Table of maximum gap near the Fermi level and distance to the site's neighbours for point defects in crystals that contain zinc

The table lists the maximum gap near the Fermi level and distance to the site's neighbours of 12 point defects in crystals that contain zinc, calculated with PBE in VASP 6.6.1.

<table>
<tr><th>crystal</th><th>crystal structure</th><th>defect</th><th>max. gap near the Fermi level (eV)</th><th>mean distance to neighbours (Å)</th></tr>
<tr><td>Mg4Zn3O7</td><td>R-3m</td><td>16.7% Al</td><td>0.93</td><td>1.983</td></tr>
<tr><td>ZnGa2O4</td><td>spinel</td><td>N-doped, cell of 28 atoms</td><td>1.62</td><td>2.007</td></tr>
<tr><td>ZnCu2O4</td><td>I4_1/amd</td><td>Ag-doped, cell of 28 atoms</td><td>0.31</td><td>2.012</td></tr>
<tr><td>Mg3Zn2O5</td><td>C2/m</td><td>Ga-doped, cell of 30 atoms</td><td>2.29</td><td>2.119</td></tr>
<tr><td>Mg5ZnO6</td><td>C2/m</td><td>8.33% N</td><td>2.57</td><td>2.144</td></tr>
<tr><td>Mg7ZnO8</td><td>P2/m</td><td>6.25% Cl</td><td>2.96</td><td>2.393</td></tr>
<tr><td>ZnS</td><td>Cmc2_1</td><td>6.25% As, −1% biaxial strain in the (10-10) plane</td><td>1.61</td><td>2.423</td></tr>
<tr><td>Zn2Cd4Te3Se3</td><td>Cm</td><td>12.5% Al</td><td>0.43</td><td>2.542</td></tr>
<tr><td>MgZnCdS3</td><td>P3m1</td><td>In-doped, cell of 36 atoms</td><td>1.27</td><td>2.590</td></tr>
<tr><td>ZnCdTe2</td><td>Pmm2</td><td>16.7% Cl</td><td>0.45</td><td>2.636</td></tr>
<tr><td>Mg5ZnSe6</td><td>Cmmm</td><td>16.7% Br</td><td>0.67</td><td>2.845</td></tr>
<tr><td>MgZnTe2</td><td>P-4m2</td><td>I-doped, cell of 32 atoms</td><td>1.43</td><td>3.017</td></tr>
</table>

- Of all entries, Mg7ZnO8 with 6.25% Cl has the largest maximum gap near the Fermi level (2.96 eV) and Ag-doped ZnCu2O4 the smallest (0.31 eV).
- No clear link between distance to the site's neighbours and maximum gap near the Fermi level appears in these data.
- For Mg7ZnO8 with 6.25% Cl, distance to the site's neighbours 2.393 Å and maximum gap near the Fermi level 2.96 eV, for ZnS with 6.25% As, 2.423 Å and 1.61 eV: close in distance to the site's neighbours, clearly apart in maximum gap near the Fermi level.
- Averaged over the 3 crystals that contain cadmium, the maximum gap near the Fermi level is 0.72 eV, against 1.60 eV for the others.